# Crystals with the half-Heusler structure and their calculated density, volume per atom and band gap

This table covers 9 crystals with the half-Heusler structure. For each crystal it gives the density, volume per atom and band gap. The values come from calculations with WC, run in SIESTA.

```
crystal  density (g/cm³)  volume per atom (Å³)  band gap (eV)
TiCoBi             9.864                  17.7           0.98
ZrCoBi            10.251                  19.4           1.03
TiNF               4.604                   9.7           1.56
SnNF               6.834                  12.3           0.00
NaAgO              5.541                  14.7           0.00
HfCoBi            12.931                  19.1           1.07
TiRuTe             8.031                  19.1           0.76
LiZnN              4.957                   9.6           0.67
LuAuSn            11.495                  23.6           0.00
```

The volume per atom ranges from 9.6 Å³ for LiZnN to 23.6 Å³ for LuAuSn. Where the volume per atom is larger, the density is usually higher too. ZrCoBi and HfCoBi form an exception. ZrCoBi has the larger volume per atom of the two, with 19.4 Å³ against 19.1 Å³. Its density, however, is lower, with 10.251 g/cm³ against 12.931 g/cm³. Density equals the mean atomic mass in u divided by the volume per atom in Å³. This ratio times 1.6605 is the density in g/cm³.